## Calculated volume per atom, effective hole mass and effective electron mass for crystals of three elements

Here we have 11 crystals of three elements, and for each one the table lists the volume per atom, effective hole mass and effective electron mass, which we calculated with rev-vdW-DF2 in Quantum ESPRESSO 7.5.

\begin{tabular}{lrrr}
\hline
crystal & volume per atom (Å³) & hole mass (mₑ) & electron mass (mₑ) \\
\hline
GeBi2Se4 (R3m) & 27.25 & 0.42 & 0.312 \\
HfSnO3 (R-3) & 17.47 & 0.59 & 0.945 \\
NaAgCl2 (P4/mmm) & 21.64 & 0.70 & 0.301 \\
ZrHf2S6 (P-3m1) & 22.26 & 0.71 & 0.616 \\
B4PN3 (Imm2) & 10.81 & 0.78 & 0.458 \\
GeSnS3 (P2\_1/c) & 24.38 & 0.78 & 0.832 \\
ZrSn2S6 (P-3m1) & 22.85 & 0.85 & 0.598 \\
CdPSe3 (R-3) & 24.95 & 0.94 & 0.169 \\
CdPbBr4 (P2/m) & 32.36 & 1.23 & 0.654 \\
SnPb3O4 (I4mm) & 19.88 & 2.69 & 0.329 \\
BaPbF4 (P4/nmm) & 17.69 & 4.96 & 0.610 \\
\hline
\end{tabular}

So here the volume per atom doesn't follow the effective electron mass in any obvious way. Among these crystals, CdPbBr4 has the largest volume per atom, 32.36 Å³, while B4PN3 has the smallest, 10.81 Å³.